Surface energy and mean nearest-neighbour distance in films with (110) faces, calculated values

The surface energy and mean nearest-neighbour distance of 9 films with (110) faces are given below. Each value is a calculated result. The calculations used SevenNet-l3i5 in SevenNet.

```
crystal         crystal structure    film  surface energy (J/m²)  mean nearest-neighbour distance (Å)
Ir(110)                       fcc  16.3 Å                    2.8                                2.695
Fe3Pd(110)                  Fm-3m   6.2 Å                    2.5                                2.483
BP(110)               zinc blende   6.4 Å                    1.6                                1.916
TiVC2(110)                 P4/mmm  12.6 Å                    1.6                                2.060
ZrTi3CrN5(110)               I4mm   4.3 Å                    1.1                                1.972
MgNi(110)               CsCl type  10.6 Å                    1.0                                2.588
ScAlN2(110)                P4/mmm   4.3 Å                    0.9                                2.057
NiPdSi2(110)                 Pmm2   9.1 Å                    0.8                                2.335
AlSb(110)             zinc blende  17.4 Å                    0.5                                2.675
```

The highest surface energy belongs to Ir(110), with 2.8 J/m². The lowest belongs to AlSb(110), with 0.5 J/m². Knowing the mean nearest-neighbour distance does not help to predict the surface energy for these crystals. Ir(110) has a mean nearest-neighbour distance of 2.695 Å, and AlSb(110) one of 2.675 Å. These are nearly equal. The surface energy is 2.8 J/m² for Ir(110) but 0.5 J/m² for AlSb(110).